Crystals of space group Imm2: formation energies

The table lists formation energies for 13 crystals of space group Imm2, calculated with LDA in Quantum ESPRESSO. The mean atomic mass is not a calculated result. It follows from the chemical formula.

| crystal | mean atomic mass (u) | formation energy (eV/atom) |
|---|---|---|
| GeSn5C4 | 71.42 | 0.7951 |
| GeSn4C | 93.25 | 0.6059 |
| Si2Ge2SnC | 55.36 | 0.1793 |
| B3SbAsP | 43.35 | 0.0572 |
| Al4GaSb5 | 78.65 | -0.1440 |
| In3AsP2 | 80.22 | -0.2070 |
| Cd3HgTe3S | 119.08 | -0.3226 |
| Hf3Si3P8 | 61.97 | -0.3367 |
| Al4GaAs5 | 55.23 | -0.4345 |
| Ga3PN2 | 44.69 | -0.5228 |
| Al4GaP5 | 33.25 | -0.5626 |
| TaNbN2 | 75.47 | -1.5499 |
| Hf3VN4 | 80.31 | -1.8998 |

Of all entries, GeSn5C4 has the highest formation energy, 0.7951 eV/atom, and Hf3VN4 the lowest formation energy, -1.8998 eV/atom. Sorting the entries by formation energy does not bring the mean atomic mass into any clear order. Going down the group, the formation energy grows steadily: Al4GaP5 -0.5626 eV/atom, Al4GaAs5 -0.4345 eV/atom, Al4GaSb5 -0.1440 eV/atom. Mean formation energy: -1.3242 eV/atom for the 3 crystals that contain nitrogen, -0.0370 eV/atom for the rest.